### Calculated mean nearest-neighbour distance, density of states near the Fermi level and lattice parameter c of crystals of the WC type

The table below collects the mean nearest-neighbour distance, density of states near the Fermi level and lattice parameter c for 10 crystals of the WC type. Every value comes from a PBE calculation carried out in CP2K 2026.2.

```
crystal  mean nearest-neighbour distance (Å)  DOS within 0.2 eV of the Fermi level (states/eV per atom)  c (Å)
LiIr                                  2.6632                                                       0.67  4.402
ZnIn                                  2.9473                                                       0.40  4.330
AlAg                                  2.8070                                                       0.24  4.453
CrN                                   2.0201                                                       0.73  2.594
YSc                                   3.3795                                                       2.02  5.417
WN                                    2.1955                                                       0.51  2.900
InCd                                  3.2966                                                       0.45  5.522
MoN                                   2.1923                                                       0.56  2.859
PtTe                                  2.8617                                                       0.67  3.276
NbN                                   2.2361                                                       0.12  2.883
```

The lattice parameter c ranges from 2.594 Å for CrN up to 5.522 Å for InCd. The lattice parameters c and mean nearest-neighbour distances in the table broadly rise together, so that a crystal with a larger lattice parameter c usually also has a larger mean nearest-neighbour distance.

One departure from this trend is LiIr: its lattice parameter c of 4.402 Å is larger than that of PtTe (3.276 Å), yet its mean nearest-neighbour distance, 2.6632 Å, is smaller than the 2.8617 Å of PtTe. The same kind of departure appears when AlAg is compared with ZnIn. The lattice parameter c of AlAg is larger, at 4.453 Å versus 4.330 Å, while its mean nearest-neighbour distance is smaller, at 2.8070 Å versus 2.9473 Å. Taken together, the 4 crystals in the table that contain nitrogen reach a mean lattice parameter c of 2.809 Å, while the others average 4.567 Å. The lattice parameter c increases throughout the series CrN 2.594 Å, MoN 2.859 Å, WN 2.900 Å, in which only one element changes, going down its group.